Computed change in volume per atom and distance to the site's neighbours of selected chromium-doped crystals

The data set contains 12 chromium-doped crystals. For each, the change in volume per atom and distance to the site's neighbours were calculated with MACE-MPA-0, using MACE 0.3.16.

\begin{tabular}{lrrrr}
\hline
crystal & crystal structure & defect & change in volume (\%) & mean distance to neighbours (Å) \\
\hline
NiSbSe & P2\_13 & Cr-doped, cell of 24 atoms & 1.8 & 2.591 \\
Cu2O & Pn-3m & Cr-doped, cell of 24 atoms & 1.3 & 1.981 \\
Fe & hcp & Cr-doped, cell of 36 atoms & 1.1 & 2.437 \\
MgMnS3 & R-3 & Cr-doped, cell of 30 atoms & 0.6 & 2.377 \\
ZnS & P6\_3mc & Cr-doped, cell of 36 atoms & 0.5 & 2.403 \\
NiO & rock salt & Cr-doped, cell of 32 atoms & 0.5 & 2.075 \\
Ni & fcc & Cr-doped, cell of 27 atoms & 0.2 & 2.479 \\
Ti2MnNiO6 & R3 & Cr-doped, cell of 40 atoms & 0.2 & 2.069 \\
VZn3 & Cu3Au type & Cr-doped, cell of 32 atoms & 0.2 & 2.715 \\
NaMnSb & P4/nmm & Cr-doped, cell of 24 atoms & 0.2 & 2.757 \\
Ti2ReB2 & P4/mbm & Cr-doped, cell of 30 atoms & -1.0 & 2.575 \\
HfO2 & P4\_2/nmc & Cr-doped, cell of 24 atoms & -2.7 & 1.862 \\
\hline
\end{tabular}

The distance to the site's neighbours does not follow the change in volume per atom in any evident way within this set. Separating the 4 crystals that contain oxygen from the others gives mean values of the distance to the site's neighbours of 1.997 Å and 2.542 Å, respectively. Values of the distance to the site's neighbours lie between 1.862 Å, for Cr-doped HfO2, and 2.757 Å, for Cr-doped NaMnSb.